# Longitudinal speed of sound and transverse speed of sound for a set of crystals that contain aluminium

In this exercise we work with 10 crystals that contain aluminium, whose longitudinal speed of sound and transverse speed of sound were computed at the PBEsol level in VASP.

```
crystal     structure  longitudinal speed of sound (km/s)  transverse speed of sound (km/s)
AlCuSe2        Pmn2_1                                4.61                             2.330
AlFeBi2O6          R3                                4.87                             2.560
AlBSb2            R3m                                4.89                             2.798
Al2GaSb2P        Imm2                                4.99                             2.817
Al2SbAs           R3m                                5.12                             2.870
Al3Ag           P-6m2                                5.40                             2.731
ZrHf3Al2C2       P3m1                                5.67                             3.481
AlWB             Cmcm                                6.46                             3.805
AlIn4N5          C2/m                                6.60                             3.799
Al2GaP3          Imm2                                7.14                             4.038
```

If the rows are compared pairwise, the one with the higher longitudinal speed of sound usually also has the higher transverse speed of sound. Compare Al3Ag with Al2GaSb2P. With 5.40 km/s against 4.99 km/s, Al3Ag has the higher longitudinal speed of sound, and still its transverse speed of sound is lower: 2.731 km/s against 2.817 km/s. Splitting the table helps. For the 3 crystals that contain antimony, the mean longitudinal speed of sound is 5.00 km/s, and for the remaining ones it is 5.82 km/s. At the top of the range stands Al2GaP3, with a longitudinal speed of sound of 7.14 km/s. At the bottom stands AlCuSe2, with 4.61 km/s.